Calculated band gap, mean nearest-neighbour distance and density for crystals that contain magnesium

The rows hold 12 crystals that contain magnesium. Their band gap, mean nearest-neighbour distance and density are calculated values, obtained with PBEsol+D3(BJ)-ATM in the unnamed plane-wave code. The mean atomic mass is not a calculated result. It follows from the formula.

| crystal | band gap (eV) | mean atomic mass (u) | mean nearest-neighbour distance (Å) | density (g/cm³) |
|---|---|---|---|---|
| MgH2 (rutile) | 3.494 | 8.77 | 1.91 | 1.494 |
| MgF2 (rutile) | 6.988 | 20.77 | 1.98 | 3.187 |
| NaMgP (P4/nmm) | 1.825 | 26.09 | 2.65 | 2.149 |
| MgS (rock salt) | 2.788 | 28.18 | 2.56 | 2.777 |
| MgCl2 (rutile) | 4.696 | 31.74 | 2.47 | 2.507 |
| NaMgAs (P4/nmm) | 1.190 | 40.74 | 2.74 | 3.127 |
| MgSiAs2 (I-42d) | 0.965 | 50.56 | 2.40 | 3.706 |
| Mg4TeSe3 (Pm-3m) | 1.256 | 57.72 | 2.76 | 4.577 |
| MgBr2 (rutile) | 3.226 | 61.37 | 2.62 | 4.013 |
| CaMg2Sb2 (P-3m1) | 0.620 | 66.44 | 2.88 | 4.146 |
| Mg2AlTl (F-43m) | 0.000 | 69.99 | 3.02 | 5.498 |
| CaMg2Bi2 (P-3m1) | 0.588 | 101.33 | 2.95 | 5.970 |

The largest band gap belongs to MgF2 (6.988 eV), and the smallest band gap to Mg2AlTl (0.000 eV). Where the mean nearest-neighbour distance is larger, the band gap is mostly smaller. Compare NaMgP with MgSiAs2. The mean nearest-neighbour distance is 2.65 Å for NaMgP and 2.40 Å for MgSiAs2. The band gap is 1.825 eV and 0.965 eV. So NaMgP has the larger mean nearest-neighbour distance and yet the larger band gap. Going down a group gives MgF2 6.988 eV, MgCl2 4.696 eV, MgBr2 3.226 eV. The band gap goes down every time.